**Calculated maximum atomic spin moment and distance to the site's neighbours of point defects in crystals that contain oxygen**

Using VASP with r2SCAN, we calculated the maximum atomic spin moment and distance to the site's neighbours of 19 point defects in crystals that contain oxygen. The table summarizes the values.

```
crystal,crystal structure,defect,max. spin moment of an atom (μB),mean distance to neighbours (Å)
Na4FeO4,P-1,6.25% Mg,3.924,2.0955
LuYTa2O8,C2,"Ir-doped, cell of 24 atoms",1.125,1.9334
YAlO3,Pnma,4.17% P,0.331,2.2123
ZrHfSi2O8,P-4m2,6.25% N,0.590,1.9143
GeNi2O4,spinel,"Al-doped, cell of 28 atoms",1.622,1.8005
HfSi2SnO8,I-4m2,12.5% In,0.098,1.9679
BiSb3Br4O4,–,"Sn-doped, sheet, cell of 24 atoms",0.363,2.2186
MgZnO2,P3m1,"Ag-doped, cell of 36 atoms",0.380,2.1860
Cr2O3,R-3c,"Zn-doped, cell of 40 atoms",2.804,2.0926
CO2,P4_12_12,25% Sb,0.238,2.0188
YPO4,I4_1/amd,"Ge-doped, cell of 36 atoms",0.101,1.7387
Sr2MnO4,I4/mmm,"Fe-doped, cell of 28 atoms",3.349,1.9268
NaNO3,R-3c,16.7% F,0.327,2.1218
MgZn2CdO4,Pm,6.25% N,0.507,2.0761
Mn2CrO4,C2/c,"Cl-doped, cell of 28 atoms",4.447,2.4449
TiSi2GeO8,Immm,"F-doped, cell of 36 atoms",0.316,2.0292
NbAlO4,C2/m,"Hf-doped, cell of 36 atoms",0.624,2.0588
NiO,R-3m,"Ca-doped, cell of 28 atoms",1.569,2.2410
HfTiO4,C2/m,16.7% Bi,0.193,2.2162
```

The maximum atomic spin moment ranges from 0.098 μB for HfSi2SnO8 with 12.5% In to 4.447 μB for Cl-doped Mn2CrO4. No consistent pattern links the maximum atomic spin moment to the distance to the site's neighbours here.